**Crystals that contain silicon: calculated maximum atomic spin moments**

For 9 crystals that contain silicon, the maximum atomic spin moments given in the table were obtained from r2SCAN+rVV10 calculations performed with the unnamed plane-wave code. All calculations were carried out on structures that had been relaxed beforehand using PBE. The column of mean atomic masses is derived from the formulas and is not a result of the calculations.

| crystal | structure | max. spin moment of an atom (μB) | mean atomic mass (u) |
|---|---|---|---|
| FeSiO3 | C2/c | 3.44 | 26.4 |
| Fe3Co4Ni2Si3 | P-3m1 | 3.07 | 50.4 |
| LuMnCoSi2 | I-4m2 | 2.80 | 69.0 |
| Ru4SiGe | P-6m2 | 1.06 | 84.2 |
| Co3PtSi2Ge2 | Amm2 | 0.94 | 71.7 |
| Ti3Co3SiGe2 | P-62c | 0.69 | 54.9 |
| Ti3Co3SiGe2 | P-6 | 0.69 | 54.9 |
| CoSi | Pnma | 0.54 | 43.5 |
| Co3RuSi4 | R3 | 0.49 | 48.8 |

The largest maximum atomic spin moment in the table is found for FeSiO3, at 3.44 μB, and the smallest for Co3RuSi4, at 0.49 μB. The mean atomic mass does not follow the maximum atomic spin moment in any evident way across this set.